# Comparison of point defects in crystals that contain zirconium by maximum atomic spin moment, substitution energy and maximum gap near the Fermi level

For 7 point defects in crystals that contain zirconium, the table gives the maximum atomic spin moment, substitution energy and maximum gap near the Fermi level. These are calculated values, obtained with PBEsol in VASP.

| crystal | crystal structure | defect | max. spin moment of an atom (μB) | substitution energy (eV) | max. gap near the Fermi level (eV) |
|---|---|---|---|---|---|
| Sr2ZrTiO6 | I4/m | N-doped, cell of 40 atoms | 0.4 | 5.471 | 2.1 |
| Zr3SiO8 | Cmmm | Nb-doped, cell of 24 atoms | 0.7 | 2.523 | 1.7 |
| ZrO2 | P4_2/nmc | Gd-doped, cell of 24 atoms | 6.7 | 2.380 | 3.3 |
| Zr3GeO8 | I-42m | Ta-doped, cell of 24 atoms | 0.5 | 3.332 | 3.6 |
| BaZrP2O8 | P-3m1 | Ge-doped, cell of 36 atoms | 0.4 | 5.231 | 4.0 |
| ZrSiC2 | R3m | B-doped, +3.6% biaxial strain in the (0001) plane, cell of 28 atoms | 0.2 | 2.169 | 0.8 |
| ZrHfGe2O8 | I-4m2 | Al-doped, cell of 36 atoms | 0.1 | -0.728 | 4.2 |

The maximum gap near the Fermi level does not appear to depend in any clear way on the maximum atomic spin moment for these crystals.

Only neutral defects are considered, and the energies assume atoms are exchanged with the pure elements.